**Computed substitution energy and change in volume per atom of zinc-doped crystals that contain antimony**

What you see in the table are the substitution energy and change in volume per atom of 13 zinc-doped crystals that contain antimony, calculated with PBEsol using the unnamed plane-wave code.

\begin{tabular}{lrrrr}
\hline
crystal & crystal structure & defect & substitution energy (eV) & change in volume (\%) \\
\hline
Cu3SbTe4 & I-42m & Zn-doped, cell of 32 atoms & -0.4 & 1.090 \\
AlGaIn2Sb4 & P3m1 & Zn-doped, −2.4\% biaxial strain in the (0001) plane, cell of 32 atoms & -0.1 & -0.612 \\
GaInSb2 & Cm & Zn-doped, cell of 32 atoms & 0.2 & -0.348 \\
Ga4In2Sb3P3 & Pmm2 & Zn-doped, cell of 24 atoms & 0.2 & -1.133 \\
GaIn4Sb3As2 & Cm & Zn-doped, cell of 30 atoms & 0.3 & -1.829 \\
Ga2InSbAs2 & Imm2 & Zn-doped, −1\% biaxial strain in the (001) plane, cell of 30 atoms & 0.3 & -0.533 \\
GaIn4Sb5 & R3m & Zn-doped, cell of 30 atoms & 0.4 & -1.780 \\
AlGaIn2SbAs3 & Pm & Zn-doped, cell of 32 atoms & 0.5 & -0.734 \\
Al3Ga2SbAs4 & R3m & Zn-doped, cell of 40 atoms & 0.7 & -0.387 \\
Al3In3SbAs3P2 & P31m & Zn-doped, cell of 36 atoms & 0.9 & -0.457 \\
Al2Ni12BiSb & Fmm2 & Zn-doped, cell of 32 atoms & 1.1 & -0.052 \\
Sc5InSbN5 & P3m1 & Zn-doped, cell of 36 atoms & 4.1 & -0.343 \\
Ba2LaSbO6 & R-3 & Zn-doped, cell of 40 atoms & 7.3 & -3.174 \\
\hline
\end{tabular}

If you scan the change in volume per atom column, the top value belongs to Zn-doped Cu3SbTe4 with 1.090 % and the bottom value to Zn-doped Ba2LaSbO6 with -3.174 %. Sorting by substitution energy tells you little about the change in volume per atom. The two don't follow each other in any obvious way in this set.

All defects here are neutral. Their energies assume that atoms are exchanged with the pure elements.